Calculated mean nearest-neighbour distance and surface energy for films with (110) faces

For 9 films with (110) faces, the mean nearest-neighbour distance and surface energy were calculated with rigid-ion Morse, using LAMMPS. The results are collected in the table that follows.

```
crystal        crystal structure    film  mean nearest-neighbour distance (Å)  surface energy (J/m²)
SnO2(110)               I4_1/amd   7.1 Å                               1.9625                  2.364
GeSnO4(110)               I4_1md   4.7 Å                               1.8072                  1.959
GeO2(110)                 rutile  12.7 Å                               1.8310                  1.902
Mg4ZnO5(110)                I4/m  14.2 Å                               2.0629                  1.639
MgO(110)             zinc blende   6.5 Å                               1.9332                  1.277
Mg3ZnO4(110)              P4/mmm   4.2 Å                               2.0921                  1.068
Mg3Zn2O5(110)             I4/mmm   8.6 Å                               2.0880                  1.063
SrO(110)               rock salt   3.6 Å                               2.4588                  1.041
BaSrO2(110)               P4/mmm  13.6 Å                               2.6229                  0.529
```

As a rule, though not without exceptions, the surface energy falls as the mean nearest-neighbour distance rises. One departure from the rule concerns SnO2(110) and GeO2(110). Although SnO2(110) has the larger mean nearest-neighbour distance (1.9625 Å, compared with 1.8310 Å), its surface energy of 2.364 J/m² is higher than the 1.902 J/m² of GeO2(110). Similar mean nearest-neighbour distances of 1.9625 Å and 1.9332 Å conceal a clear difference in surface energy between SnO2(110) and MgO(110): 2.364 J/m² compared with 1.277 J/m².